Set out below are the ionisation energy, minimum direct gap and electron affinity of 16 films with (10-10) faces. Every value was calculated with VASP, using r2SCAN. Before these calculations, the structures were relaxed using PBE.

| crystal | crystal structure | film | ionisation energy (eV) | minimum direct gap (eV) | electron affinity (eV) |
|---|---|---|---|---|---|
| SiC(10-10) | wurtzite | 13.4 Å, H-capped | 5.121 | 3.372 | 2.10 |
| Na3Sb(10-10) | P6_3/mmc | 4.6 Å | 2.809 | 0.562 | 2.25 |
| BN(10-10) | wurtzite | 19.9 Å | 6.624 | 5.216 | 2.29 |
| MgTe(10-10) | wurtzite | 12.0 Å | 6.104 | 3.003 | 3.10 |
| MgS(10-10) | P6_3mc | 3.5 Å | 4.900 | 1.530 | 3.37 |
| K2PtF6(10-10) | P-3m1 | 15.3 Å | 6.295 | 2.889 | 3.41 |
| SiGe3(10-10) | P6_3mc | 7.0 Å, H-capped | 4.748 | 1.323 | 3.48 |
| Zn3TeSe2(10-10) | – | 10 Å, Te at the surface | 5.149 | 1.508 | 3.64 |
| AlP(10-10) | wurtzite | 10.1 Å | 5.958 | 2.325 | 3.79 |
| Al2GaB3P3N3(10-10) | P31m | 4.8 Å | 5.592 | 1.949 | 3.82 |
| ZnSe(10-10) | – | 10 Å, Se at the surface | 5.982 | 2.136 | 3.85 |
| Zn2SeS(10-10) | P6_3mc | 10.3 Å | 5.849 | 1.838 | 4.01 |
| CdSe(10-10) | wurtzite | 7.6 Å | 5.980 | 1.702 | 4.28 |
| CdS(10-10) | wurtzite | 10.9 Å | 6.207 | 1.823 | 4.38 |
| BP(10-10) | wurtzite | 16.6 Å | 5.072 | 1.605 | 4.42 |
| InN(10-10) | wurtzite | 12.4 Å | 5.294 | 0.355 | 4.94 |

There is a general tendency for the ionisation energy to be higher in those crystals whose minimum direct gap is larger. Compare SiC(10-10) with CdS(10-10): the minimum direct gap is larger for SiC(10-10) (3.372 eV, against 1.823 eV), whereas the ionisation energy is lower (5.121 eV, against 6.207 eV). Likewise, MgS(10-10) has a larger minimum direct gap than InN(10-10) (1.530 eV and 0.355 eV respectively), but the ionisation energy of MgS(10-10), at 4.900 eV, is lower than that of InN(10-10), at 5.294 eV. The 3 crystals that contain boron have a mean minimum direct gap of 2.923 eV, the remainder one of 1.874 eV.